## Data set on crystals that contain tellurium, with volume per atom, formation energy and density

This entry records volume per atom, formation energy and density of 7 crystals that contain tellurium. The values were calculated with PBEsol, using VASP.

```
crystal               volume per atom (Å³)  formation energy (eV/atom)  density (g/cm³)
Sb4Te2Se (R-3m)                      29.71                       -0.13             6.56
ZrTl2NiTe4 (I-42m)                   28.85                       -0.27             7.69
Sn2Pb2Te3Se (I4/mmm)                 31.23                       -0.34             7.40
Cd6TeSe2S3 (P2/m)                    22.30                       -0.43             6.55
Be3CdTe2Se2 (Pm)                     22.20                       -0.48             5.17
Mg2Zn6TeSeS6 (Cm)                    21.41                       -0.82             4.07
CaHfTe3 (Pnma)                       29.52                       -1.06             6.77
```

The volume per atom ranged from 21.41 Å³ for Mg2Zn6TeSeS6 to 31.23 Å³ for Sn2Pb2Te3Se. On the whole, a higher density went with a larger volume per atom in this table. Against this tendency, ZrTl2NiTe4 had a higher density than Sb4Te2Se (7.69 g/cm³ and 6.56 g/cm³) but a smaller volume per atom (28.85 Å³ and 29.71 Å³). Mean atomic mass (u) divided by volume per atom (Å³), times 1.6605, gave the density in g/cm³. A similar density (6.56 g/cm³ for Sb4Te2Se, 6.55 g/cm³ for Cd6TeSe2S3) did not mean a similar volume per atom, which came out as 29.71 Å³ and 22.30 Å³.